## Calculated effective hole mass and band gap of crystals of space group Pmm2

Listed here are 7 crystals of space group Pmm2 with their effective hole mass and band gap. The values were calculated with PBEsol, using ABINIT 10.8.3.

| crystal | hole mass (mₑ) | band gap (eV) |
|---|---|---|
| Ga8SbAs6P | 0.06 | 0.299 |
| Ga2In2AsP3 | 0.12 | 0.521 |
| GaIn3P4 | 0.14 | 0.709 |
| Ga3As2P | 0.12 | 0.801 |
| ZnCdSeS | 0.23 | 0.885 |
| Sr2TaBiO6 | 1.17 | 1.764 |
| BaSrZrTiO6 | 1.32 | 2.339 |

No crystal in the table exceeds the effective hole mass of BaSrZrTiO6, which is 1.32 mₑ, and none falls below that of Ga8SbAs6P, which is 0.06 mₑ. There is a general tendency for the band gap to be larger in crystals with a larger effective hole mass. The tendency does not hold for GaIn3P4 and Ga3As2P. With an effective hole mass of 0.14 mₑ, GaIn3P4 exceeds Ga3As2P (0.12 mₑ), while its band gap of 0.709 eV is smaller than the 0.801 eV of Ga3As2P.